## Computed mean nearest-neighbour distance and formation energy for crystals that contain antimony

The table lists the mean nearest-neighbour distance and formation energy of 7 crystals that contain antimony, as calculated with PBEsol in VASP. The mean atomic mass is not a calculated result. It follows directly from the chemical formula.

```
crystal             mean nearest-neighbour distance (Å)  formation energy (eV/atom)  mean atomic mass (u)
BiSb6As (R3m)                                      2.85                      0.0223                126.81
SbTe (NiAs type)                                   3.13                      0.0606                124.68
GaIn2Sb3 (Cmcm)                                    2.79                      0.1174                110.77
AlIn5Sb3As3 (P3m1)                                 2.66                     −0.1237                 99.26
In2SbN (P-4m2)                                     2.38                      0.2482                 91.35
AlIn4SbAs5P (Cm)                                   2.55                     −0.1020                 84.47
AlFe2SbO6 (R3)                                     1.96                     −1.6638                 35.64
```

The mean nearest-neighbour distance ranges from 1.96 Å for AlFe2SbO6 to 3.13 Å for SbTe. Crystals with a higher mean atomic mass mostly have a larger mean nearest-neighbour distance as well. One exception is given by BiSb6As and SbTe, with values of mean atomic mass of 126.81 u and 124.68 u and values of mean nearest-neighbour distance of 2.85 Å and 3.13 Å. Here the crystal with the higher mean atomic mass, BiSb6As, has the smaller mean nearest-neighbour distance. It is not shown by these calculations whether all of the crystals can be made. Some are known only on paper.